### Calculated values: density of states near the Fermi level, Fermi velocity and formation energy of crystals that contain rhenium

In the following table, 11 crystals that contain rhenium are compared by their density of states near the Fermi level, Fermi velocity and formation energy, as calculated with PBEsol in CP2K.

```json
[
  {"crystal": "ReW3 (P4/mmm)", "DOS within 0.2 eV of the Fermi level (states/eV per atom)": 0.61, "mean Fermi velocity (×10⁵ m/s)": 5.79, "formation energy (eV/atom)": 0.0386},
  {"crystal": "AgRe2 (Fmmm)", "DOS within 0.2 eV of the Fermi level (states/eV per atom)": 0.63, "mean Fermi velocity (×10⁵ m/s)": 6.59, "formation energy (eV/atom)": 0.4807},
  {"crystal": "ZnAgRe2 (P4/mmm)", "DOS within 0.2 eV of the Fermi level (states/eV per atom)": 0.78, "mean Fermi velocity (×10⁵ m/s)": 5.42, "formation energy (eV/atom)": 0.6060},
  {"crystal": "ReMo3 (P4/mmm)", "DOS within 0.2 eV of the Fermi level (states/eV per atom)": 0.81, "mean Fermi velocity (×10⁵ m/s)": 5.46, "formation energy (eV/atom)": 0.0461},
  {"crystal": "GaAgRe2 (P4/mmm)", "DOS within 0.2 eV of the Fermi level (states/eV per atom)": 0.84, "mean Fermi velocity (×10⁵ m/s)": 4.49, "formation energy (eV/atom)": 0.6686},
  {"crystal": "AlAgRe2 (P4/mmm)", "DOS within 0.2 eV of the Fermi level (states/eV per atom)": 0.85, "mean Fermi velocity (×10⁵ m/s)": 4.37, "formation energy (eV/atom)": 0.5690},
  {"crystal": "PtRe (Pmma)", "DOS within 0.2 eV of the Fermi level (states/eV per atom)": 0.86, "mean Fermi velocity (×10⁵ m/s)": 3.72, "formation energy (eV/atom)": -0.1009},
  {"crystal": "Cr3Re (P4/mmm)", "DOS within 0.2 eV of the Fermi level (states/eV per atom)": 1.02, "mean Fermi velocity (×10⁵ m/s)": 3.57, "formation energy (eV/atom)": 0.0429},
  {"crystal": "V3Re (P4/mmm)", "DOS within 0.2 eV of the Fermi level (states/eV per atom)": 1.03, "mean Fermi velocity (×10⁵ m/s)": 4.06, "formation energy (eV/atom)": -0.2549},
  {"crystal": "InAgRe2 (P4/mmm)", "DOS within 0.2 eV of the Fermi level (states/eV per atom)": 1.09, "mean Fermi velocity (×10⁵ m/s)": 4.14, "formation energy (eV/atom)": 0.9085},
  {"crystal": "Ni2ReSi (Heusler)", "DOS within 0.2 eV of the Fermi level (states/eV per atom)": 1.16, "mean Fermi velocity (×10⁵ m/s)": 2.60, "formation energy (eV/atom)": 0.0758}
]
```

Of the crystals listed, AgRe2 has the highest Fermi velocity, at 6.59 ×10⁵ m/s, and Ni2ReSi has the lowest, at 2.60 ×10⁵ m/s. Across the table, the Fermi velocity is usually lower where the density of states near the Fermi level is higher. The tendency does not hold for InAgRe2 and PtRe: InAgRe2 has the higher density of states near the Fermi level of the two, 1.09 states/eV per atom against 0.86 states/eV per atom, but its Fermi velocity, 4.14 ×10⁵ m/s, is higher than that of PtRe, 3.72 ×10⁵ m/s. The Fermi velocity shows no steady trend in the series AlAgRe2 4.37 ×10⁵ m/s, GaAgRe2 4.49 ×10⁵ m/s, InAgRe2 4.14 ×10⁵ m/s, in which only one element changes, moving down its group.